# Crystals of three elements, with calculated Poisson's ratio, minimum optical phonon frequency and Debye temperature

Listed below are 11 crystals of three elements. For each, the Poisson's ratio, minimum optical phonon frequency and Debye temperature were calculated with MACE-MPA-0, using MACE.

| crystal | structure | Poisson's ratio | min. optical phonon at Γ (cm⁻¹) | elastic Debye temperature (K) |
|---|---|---|---|---|
| GeSn2S3 | P-3m1 | 0.3297 | −52.2 | 261.1 |
| Ba2Cu3O5 | Cmmm | 0.2813 | 55.2 | 373.9 |
| Mg3Ge2O7 | Cmc2_1 | 0.2674 | 74.0 | 686.0 |
| In2Ni3Sn | P6/mmm | 0.2920 | 77.9 | 316.4 |
| FeCo2Ni | Cmmm | 0.3234 | 87.3 | 419.3 |
| Co2PdPt | C2/m | 0.2938 | 97.5 | 374.8 |
| Ta5Nb5Si6 | I-4 | 0.2795 | 104.9 | 481.8 |
| GaPO4 | I-4 | 0.1632 | 124.2 | 350.5 |
| TaNbSi2 | R-3m | 0.1808 | 124.7 | 431.2 |
| ZnFe2B2 | Cmmm | 0.2249 | 138.8 | 649.1 |
| Mg2TiB6 | C2/m | 0.1971 | 208.1 | 1067.0 |

In most cases, the crystal with the higher minimum optical phonon frequency has the lower Poisson's ratio. Some pairs break this pattern. FeCo2Ni and Ba2Cu3O5 go against this tendency. FeCo2Ni has the higher minimum optical phonon frequency of the two (87.3 cm⁻¹ against 55.2 cm⁻¹). Yet its Poisson's ratio is higher (0.3234 against 0.2813). Among these crystals, the minimum optical phonon frequency is highest for Mg2TiB6 (208.1 cm⁻¹). It is lowest for GeSn2S3 (−52.2 cm⁻¹).

Some phonon frequencies in the table may be negative. These are imaginary frequencies. Their presence means that the structure is unstable in the form given.